**Summary of Young's modulus and elastic constant C44 across crystals of three elements**

The table lists Young's modulus and elastic constant C44 for 14 crystals of three elements, calculated with r2SCAN in VASP.

```json
[
  {"crystal": "TlAgS2", "structure": "I-42d", "Young's modulus (GPa)": 36.2, "C44 (GPa)": 19.2},
  {"crystal": "LaTlSe2", "structure": "R-3m", "Young's modulus (GPa)": 52.4, "C44 (GPa)": 22.9},
  {"crystal": "Ga3SbAs2", "structure": "P3m1", "Young's modulus (GPa)": 100.3, "C44 (GPa)": 36.7},
  {"crystal": "YPdBi", "structure": "half-Heusler", "Young's modulus (GPa)": 107.2, "C44 (GPa)": 43.5},
  {"crystal": "Al2SbAs", "structure": "P-4m2", "Young's modulus (GPa)": 95.0, "C44 (GPa)": 48.0},
  {"crystal": "AlInAs2", "structure": "I-42d", "Young's modulus (GPa)": 92.8, "C44 (GPa)": 48.0},
  {"crystal": "SrMg2P2", "structure": "P-3m1", "Young's modulus (GPa)": 108.0, "C44 (GPa)": 49.4},
  {"crystal": "Ga3As2P", "structure": "I-4m2", "Young's modulus (GPa)": 125.2, "C44 (GPa)": 64.8},
  {"crystal": "SiGeO4", "structure": "F-43m", "Young's modulus (GPa)": 116.0, "C44 (GPa)": 65.3},
  {"crystal": "Sc3InO", "structure": "Pm-3m", "Young's modulus (GPa)": 164.4, "C44 (GPa)": 70.9},
  {"crystal": "IrSbSe", "structure": "P2_13", "Young's modulus (GPa)": 224.1, "C44 (GPa)": 77.9},
  {"crystal": "CoPtO2", "structure": "R-3m", "Young's modulus (GPa)": 302.9, "C44 (GPa)": 85.4},
  {"crystal": "ZrSeO", "structure": "P4/nmm", "Young's modulus (GPa)": 204.8, "C44 (GPa)": 93.6},
  {"crystal": "TiNbB4", "structure": "P6/mmm", "Young's modulus (GPa)": 575.5, "C44 (GPa)": 254.2}
]
```

Crystals with a higher Young's modulus mostly have a higher elastic constant C44. Not every pair follows this. For Ga3SbAs2 the Young's modulus is 100.3 GPa, for AlInAs2 it is 92.8 GPa, yet the elastic constant C44 of Ga3SbAs2, at 36.7 GPa, is lower than the 48.0 GPa of AlInAs2. The elastic constant C44 ranges from 19.2 GPa for TlAgS2 to 254.2 GPa for TiNbB4.